For 12 point defects in crystals that contain oxygen, the change in volume per atom, maximum gap near the Fermi level and distance to the site's neighbours were computed at the PBE level with VASP. The results are collected in the table.

```
crystal    crystal structure                      defect  change in volume (%)  max. gap near the Fermi level (eV)  mean distance to neighbours (Å)
Zr3HfO8                 Amm2                     6.25% N                  0.70                                2.83                           2.0905
NiCO3                   R-3c                     16.7% N                 −3.00                                1.74                           1.3096
ZrO2                    C2/m                       25% Y                  5.21                                4.12                           2.2791
ZrHfO4                 P-4m2   N-doped, cell of 24 atoms                  0.73                                2.90                           2.0899
LiBiO3                  R-3c                     8.33% N                  0.92                                0.37                           2.1564
MgZnO2                    Cm                      25% Al                  0.03                                1.89                           1.8220
ScGaIn2O6                 R3   W-doped, cell of 40 atoms                 −0.05                                2.37                           2.1170
ZrHfSi2O8              I-4m2   B-doped, cell of 48 atoms                 −1.21                                4.33                           1.4958
ScNbO4                Pmc2_1  Zr-doped, cell of 24 atoms                  2.11                                3.00                           2.1755
AlInO3                    Cm  Zr-doped, cell of 30 atoms                  5.52                                1.34                           2.1534
Ba2ZrSnO6             P4/mmm  Bi-doped, cell of 40 atoms                  2.30                                1.18                           2.2084
MgZnCdO3                P3m1  Mn-doped, cell of 24 atoms                  0.79                                0.65                           2.2022
```

Of all entries, the maximum gap near the Fermi level is largest for B-doped ZrHfSi2O8 (4.33 eV) and smallest for LiBiO3 with 8.33% N (0.37 eV). The maximum gap near the Fermi level and the distance to the site's neighbours do not appear to be related in any clear way here. The 3 crystals that contain hafnium have a mean maximum gap near the Fermi level of 3.35 eV, the others one of 1.85 eV.